The table lists the change in volume per atom and distance to the site's neighbours of 10 point defects in crystals that contain boron, calculated with r2SCAN in the unnamed plane-wave code.

```
crystal    crystal structure                      defect  change in volume (%)  mean distance to neighbours (Å)
BaBBiS4                  P-1  In-doped, cell of 42 atoms                  1.22                            2.447
AlGaBAs3                P3m1  Si-doped, cell of 54 atoms                 -0.22                            2.354
ZrB2                  P6/mmm  Ga-doped, cell of 24 atoms                  4.38                            2.011
TiB                     Pnma  Sc-doped, cell of 32 atoms                  1.43                            2.438
Mg3BN3              P6_3/mmc  Se-doped, cell of 56 atoms                  3.91                            2.431
CuBSe2                 I-42d  Ag-doped, cell of 40 atoms                  1.38                            2.536
LaNiBN                P4/nmm                       25% S                  6.47                            1.952
MoB2                P6_3/mmc                     12.5% C                 -0.81                            1.702
Ta5B6                   Cmmm                     16.7% N                  3.28                            2.145
Al2InBSb4                R3m  Be-doped, cell of 32 atoms                  0.43                            2.572
```

Between the change in volume per atom and the distance to the site's neighbours of these crystals there is no clear connection. The change in volume per atom ranges from -0.81 % for MoB2 with 12.5% C to 6.47 % for LaNiBN with 25% S.